Calculated quantities: band gap and electron affinity. Set: 10 films with (11-20) faces. Method: PBE+D3(BJ). Program: SIESTA. Structures used in these calculations had been relaxed with PBEsol.

| crystal | crystal structure | film | band gap (eV) | electron affinity (eV) |
|---|---|---|---|---|
| GaInN2(11-20) | P3m1 | 10.1 Å | 0.85 | 4.4 |
| Cd2AsBr(11-20) | P3m1 | 6.7 Å | 1.25 | 3.9 |
| Mg3ZnSe4(11-20) | R-3m | 9.6 Å | 0.76 | 3.9 |
| GaAlAs2(11-20) | P3m1 | 8.0 Å | 1.51 | 3.8 |
| Be2CdHgS4(11-20) | P3m1 | 5.6 Å | 2.25 | 3.5 |
| GaInSb2(11-20) | P3m1 | 4.4 Å | 1.36 | 3.5 |
| GaN(11-20) | R-3m | 6.3 Å | 0.66 | 3.5 |
| MgZnSeS(11-20) | R3m | 8.0 Å | 2.75 | 3.3 |
| LiAlO2(11-20) | R-3m | 5.6 Å | 3.55 | 2.4 |
| Na3I2Br(11-20) | P-6m2 | 4.3 Å | 4.50 | 1.8 |

Crystals with a larger band gap mostly have a smaller electron affinity. Compare Cd2AsBr(11-20) (band gap 1.25 eV, electron affinity 3.9 eV) with GaN(11-20) (band gap 0.66 eV, electron affinity 3.5 eV). Here the crystal with the larger band gap has the larger electron affinity. Splitting the table into the 4 crystals that contain gallium and the remainder gives mean band gaps of 1.09 eV and 2.51 eV, respectively.